# Computed values for crystals of space group R-3m: volume per atom and density

For 14 crystals of space group R-3m, the volume per atom and density were calculated with SevenNet-l3i5, using SevenNet 0.13.0, and are collected in the table below.

| crystal | volume per atom (Å³) | density (g/cm³) |
|---|---|---|
| LuOF | 12.635 | 9.20 |
| AgAsSe2 | 21.952 | 6.44 |
| MgAg | 18.996 | 5.78 |
| ErYAg6 | 20.827 | 9.00 |
| Zr4GeO10 | 10.999 | 6.01 |
| InCuO2 | 14.188 | 6.16 |
| TiVC2 | 9.561 | 5.33 |
| TaWC2 | 10.898 | 14.81 |
| Bi | 36.908 | 9.40 |
| Gd2SeO | 19.485 | 8.72 |
| CoRh | 12.514 | 10.74 |
| MgO | 9.705 | 3.45 |
| NaYS2 | 23.032 | 3.17 |
| Al3Ir | 15.386 | 7.37 |

In this table, the volume per atom and the density show no clear relation to each other. The mean atomic mass in u, divided by the volume per atom in Å³ and multiplied by 1.6605, gives the density in g/cm³. The highest density belongs to TaWC2, at 14.81 g/cm³. The lowest density belongs to NaYS2, at 3.17 g/cm³.